**A survey of crystals of space group Amm2 by calculated volume per atom and density**

For 9 crystals of space group Amm2, the volume per atom and density listed here were calculated with PBE, using VASP. Unlike the other columns, the mean atomic mass comes from the formula, not from the calculations.

```
crystal   mean atomic mass (u)  volume per atom (Å³)  density (g/cm³)
Be2H3O                    6.17                   7.7              1.3
MoH6                     14.57                   7.6              3.2
SrMg6Si                  32.69                  25.1              2.2
BeCdO2                   38.36                  10.5              6.1
AlB3As4                  44.89                  16.4              4.6
Ga4AsN3                  49.48                  14.5              5.7
Ga4AsP3                  55.84                  21.6              4.3
MgGe5N                   57.35                  18.5              5.1
CdHg3Se4                128.76                  30.7              7.0
```

A larger volume per atom is, for the most part, accompanied by a higher mean atomic mass. For SrMg6Si, the volume per atom of 25.1 Å³ exceeds the 14.5 Å³ of Ga4AsN3, yet its mean atomic mass is lower, 32.69 u against 49.48 u, contrary to the trend. Of the crystals listed, CdHg3Se4 has the largest volume per atom, 30.7 Å³, and MoH6 the smallest, 7.6 Å³.